# Computed Young's modulus, bulk modulus, mean nearest-neighbour distance and transverse speed of sound for crystals that contain nickel

Using SevenNet-l3i5 in SevenNet, we calculated the Young's modulus, bulk modulus, mean nearest-neighbour distance and transverse speed of sound of 18 crystals that contain nickel, and the results are listed below.

```
crystal	structure	Young's modulus (GPa)	bulk modulus (GPa)	mean nearest-neighbour distance (Å)	transverse speed of sound (km/s)
Zr6In2Ni	P-62m	65.0	94	2.8585	1.82
NiAuSn8	C222	23.5	46	2.7626	1.01
NiPdPt2	Pmmm	157.3	222	2.6961	1.89
NiIr3	Cu3Au type	298.5	323	2.6814	2.39
TiNiMo2Ge8	Pm	85.2	115	2.5760	2.04
NiRuGe2	P4/mmm	61.7	166	2.5739	1.50
Ni4Ru5	I4/mmm	204.1	277	2.5452	2.61
NiCuIrRu	P4mm	220.3	242	2.5430	2.48
MnNi9Pt2	P-3m1	189.8	196	2.5352	2.49
Fe6Co2NiPt3	Amm2	166.4	195	2.4824	2.26
FeCoNi6	P4/mmm	223.4	202	2.4810	3.09
ZrNiP	P-62m	129.2	176	2.4676	2.60
Mn2FeNi	P2/m	247.1	221	2.4374	3.29
Ni2PdPtGe4	Pm	98.1	140	2.4274	1.91
VNi2Pd3Si3	Amm2	114.9	183	2.4092	2.28
CoNiPt2Si4	Pm	134.3	173	2.3266	2.27
Ni3PdSi4	Pm	119.6	163	2.3134	2.61
NiBiO3	cubic perovskite	187.9	176	2.0596	2.73
```

In most cases, the crystals with a higher bulk modulus also show a higher Young's modulus. Counterexample: NiPdPt2, bulk modulus 222 GPa, Young's modulus 157.3 GPa, against MnNi9Pt2, bulk modulus 196 GPa, Young's modulus 189.8 GPa. The bulk modulus is higher for NiPdPt2, the Young's modulus lower.